Table of computed band gap and ionisation energy for films that contain silicon

Below we give the band gap and ionisation energy for 12 films that contain silicon, as calculated with HSE06@PBE in GPAW 26.7.0. We relax all crystal structures with PBEsol before these calculations.

```
crystal	crystal structure	film	band gap (eV)	ionisation energy (eV)
Cs2SiF6(110)	Fm-3m	6.3 Å	8.52	9.685
Ga2SiGeO7(010)	Cm	8.2 Å	4.64	9.072
SiO2(001)	rutile	8.0 Å	4.56	8.198
Zr3Si3H2N6F4(010)	–	7 Å, H at the surface	3.96	6.390
Si3N4(0001)	–	7 Å, N at the surface	3.35	6.684
Si3Ge(11-20)	P3m1	5.8 Å, H-capped	2.84	5.551
Si2Sn(11-20)	P3m1	4.1 Å, H-capped	2.68	5.396
Si4GeSn(010)	Imm2	4.0 Å, H-capped	2.29	5.156
SiGe2(11-20)	P3m1	5.9 Å, H-capped	2.14	5.053
Si2Ge(11-20)	P-3m1	7.8 Å, H-capped	1.83	5.033
HfSiC2(11-20)	R3m	9.9 Å	1.50	4.140
SiGe4(100)	C2/m	17.2 Å, H-capped	1.28	4.728
```

A higher ionisation energy mostly goes with a larger band gap in this set. The trend does not hold for Si3N4(0001) and Zr3Si3H2N6F4(010). Although the ionisation energy of Si3N4(0001) is higher (6.684 eV against 6.390 eV), its band gap is smaller (3.35 eV against 3.96 eV). Of all entries, Cs2SiF6(110) shows the highest ionisation energy, at 9.685 eV, while HfSiC2(11-20) shows the lowest ionisation energy, at 4.140 eV.